Films with (110) faces and their work function and surface energy

We tabulate the work function and surface energy for 10 films with (110) faces. Every entry was calculated. The method is PBE, and the program is Quantum ESPRESSO 7.5.

| crystal | crystal structure | film | work function (eV) | surface energy (J/m²) |
|---|---|---|---|---|
| AlRh(110) | CsCl type | 12.7 Å | 4.90 | 1.77 |
| WMoSi4(110) | Cmme | 7.9 Å | 4.79 | 2.44 |
| W(110) | bcc | 13.5 Å | 4.78 | 3.29 |
| Al2Au(110) | antifluorite | 10.7 Å | 4.62 | 1.12 |
| MnZn(110) | CsCl type | 4.2 Å | 4.44 | 1.46 |
| TiRu(110) | CsCl type | 13.1 Å | 4.42 | 2.57 |
| Sn(110) | I4_1/amd | 8.4 Å | 4.33 | 0.51 |
| TiAl(110) | P4/mmm | 6.0 Å | 4.05 | 1.70 |
| MoN(110) | I4/mmm | 6.0 Å | 3.76 | 1.63 |
| Nb6C5(110) | C2/m | 13.6 Å | 3.34 | 2.69 |

There is no clear trend of the surface energy with the work function in this table. The largest work function belongs to AlRh(110), with 4.90 eV. The smallest belongs to Nb6C5(110), with 3.34 eV.